**Young's modulus and minimum optical phonon frequency of crystals that contain carbon**

The rows hold 11 crystals that contain carbon. Their Young's modulus and minimum optical phonon frequency are calculated values, obtained with PET-OMAD-S in UPET.

| crystal | Young's modulus (GPa) | min. optical phonon at Γ (cm⁻¹) |
|---|---|---|
| Ti2VC3 (Immm) | 388 | 225 |
| HfTiC2 (Pmmn) | 402 | 142 |
| Zr2HfMoC4 (Cm) | 384 | 126 |
| HfNb2C3 (C2/m) | 386 | 116 |
| Ta2V2CN3 (P-6m2) | 412 | 111 |
| Ta3NbC4 (P4/mmm) | 386 | 91 |
| HfTaC2 (R3m) | 163 | 91 |
| Ta2Nb3C5 (Amm2) | 306 | 84 |
| SiSnC2 (P3m1) | 266 | 81 |
| ZrSiGeC (R3m) | 57 | 75 |
| Ta2Al3C4 (P6_3/mmc) | 356 | 51 |

Where the Young's modulus is higher, the minimum optical phonon frequency is mostly higher too. Compare Ta2Al3C4 with HfTaC2. The Young's modulus is 356 GPa for Ta2Al3C4 and 163 GPa for HfTaC2. The minimum optical phonon frequency is 51 cm⁻¹ and 91 cm⁻¹. So Ta2Al3C4 has the higher Young's modulus and yet the lower minimum optical phonon frequency. A further exception: Ta2V2CN3 has a higher Young's modulus than Ti2VC3 (412 GPa vs. 388 GPa), but its minimum optical phonon frequency is lower (111 cm⁻¹ vs. 225 cm⁻¹). Averaged over the 5 crystals that contain tantalum, the minimum optical phonon frequency is 86 cm⁻¹. Over all other crystals it is 128 cm⁻¹. Ti2VC3 and HfNb2C3 have nearly the same Young's modulus, 388 GPa and 386 GPa. Their minimum optical phonon frequency differs clearly, 225 cm⁻¹ against 116 cm⁻¹. The minimum optical phonon frequency of Ti2VC3 is the highest here, at 225 cm⁻¹. That of Ta2Al3C4 is the lowest, at 51 cm⁻¹.